## The density, median optical transition energy and minimum direct gap of crystals that contain selenium

This table covers 15 crystals that contain selenium. For each, the density, median optical transition energy and minimum direct gap were computed with r2SCAN. VASP 6.6.1 was used.

```
crystal	density (g/cm³)	median optical transition energy (eV)	minimum direct gap (eV)
Mg5HgSe2S4 (P3m1)	3.5	6.80	1.7
GaCuSe2 (I-42d)	5.5	4.25	0.6
MgPb2SeS2 (I4/mmm)	6.5	3.86	1.6
AlAgSe2 (I-42d)	4.9	5.85	1.8
Cu2SiSe3 (Cc)	5.2	3.87	0.7
AlCuSe2 (P6_3/mmc)	4.7	5.56	1.5
CaWSe4 (I4_1/a)	5.3	3.34	0.7
TiSe2 (Pbcn)	5.2	1.53	0.3
MgGe2SeS2 (I4/mmm)	4.3	2.47	0.7
AlGaAg2Se4 (I-4)	5.3	5.34	1.3
AlGaCu2Se4 (I-4)	5.2	5.03	1.0
PbSe2 (Pbcn)	6.4	2.77	0.5
MgSn2SeS2 (I4/mmm)	4.7	3.18	1.0
Ga2TeSeS (Cc)	4.6	5.38	2.3
MgCuAgSiSe4 (I-4)	4.8	5.38	1.1
```

Crystals with a higher median optical transition energy mostly have a larger minimum direct gap as well. This is a tendency, not a strict rule. One exception is GaCuSe2 compared with MgSn2SeS2: GaCuSe2 has the higher median optical transition energy of the two (4.25 eV against 3.18 eV), yet its minimum direct gap is smaller (0.6 eV against 1.0 eV). The median optical transition energy ranges from 1.53 eV for TiSe2 to 6.80 eV for Mg5HgSe2S4.